### Calculated Debye temperature, density, longitudinal speed of sound and band gap of crystals that contain arsenic

Calculations with r2SCAN in VASP 6.6.1 provided the Debye temperature, density, longitudinal speed of sound and band gap of 10 crystals that contain arsenic, which are summarized in the table below.

| crystal | elastic Debye temperature (K) | density (g/cm³) | longitudinal speed of sound (km/s) | band gap (eV) |
|---|---|---|---|---|
| RuAs2 (Pnnm) | 489 | 8.229 | 6.266 | 0.586 |
| In2SbAs (Pmm2) | 222 | 5.570 | 3.857 | 0.000 |
| In4As3P (Amm2) | 261 | 5.342 | 4.342 | 0.275 |
| Cd2Si2Sb3As (C2) | 249 | 5.217 | 4.190 | 0.543 |
| In2AsP (Pmm2) | 275 | 5.143 | 4.520 | 0.449 |
| Ga2InAs2P (Imm2) | 333 | 5.095 | 5.018 | 0.945 |
| In6SbAsP4 (C222) | 271 | 5.056 | 4.501 | 0.467 |
| Al3SbAs2 (Cmcm) | 316 | 4.913 | 5.017 | 0.000 |
| CdSiAsP (I2_12_12_1) | 342 | 4.538 | 5.293 | 1.501 |
| Al4AsP3 (P-43m) | 516 | 2.719 | 7.535 | 1.620 |

When the rows are arranged by longitudinal speed of sound, the Debye temperature column is arranged in the same order as well, without a single exception.